Computed maximum shift of a host atom and defect formation energy of selected boron interstitials

The table lists the maximum shift of a host atom and defect formation energy of 13 boron interstitials, calculated with PET-MAD-S 1.6 in UPET.

```
crystal     crystal structure                            defect  max. shift of a host atom (Å)  defect formation energy (eV)
ZrB2                   P6/mmm  B interstitial, cell of 25 atoms                          0.707                          5.68
Hf2TiCN2                 Imm2  B interstitial, cell of 31 atoms                          0.545                          3.91
V15Ru                   Pm-3m  B interstitial, cell of 33 atoms                          0.487                          0.12
AlCu                  WC type  B interstitial, cell of 37 atoms                          0.395                          1.71
HfTiMo2Si4               C2/m  B interstitial, cell of 33 atoms                          0.314                         -0.33
WSi2                   I4/mmm  B interstitial, cell of 28 atoms                          0.253                          2.73
BeAu                    P2_13  B interstitial, cell of 33 atoms                          0.241                          1.96
Al4CuRu                P4/mmm  B interstitial, cell of 25 atoms                          0.213                         -0.07
Al7Cu                    Pmmm  B interstitial, cell of 33 atoms                          0.142                          1.25
W2C                     P-31m  B interstitial, cell of 28 atoms                          0.100                          0.88
RuB2                     Pmmn  B interstitial, cell of 25 atoms                          0.071                          2.75
WB2                  P6_3/mmc  B interstitial, cell of 49 atoms                          0.065                          3.25
Ge                      Pm-3m  B interstitial, cell of 33 atoms                          0.063                          1.96
```

The maximum shift of a host atom is largest for the B interstitial in ZrB2 (0.707 Å) and smallest for the B interstitial in Ge (0.063 Å). The values show no clear connection between defect formation energy and maximum shift of a host atom. Separating the 3 crystals that contain tungsten from the others gives mean maximum shifts of a host atom of 0.139 Å and 0.318 Å, respectively. The defects are neutral, and their energies are for atoms exchanged with the pure elements.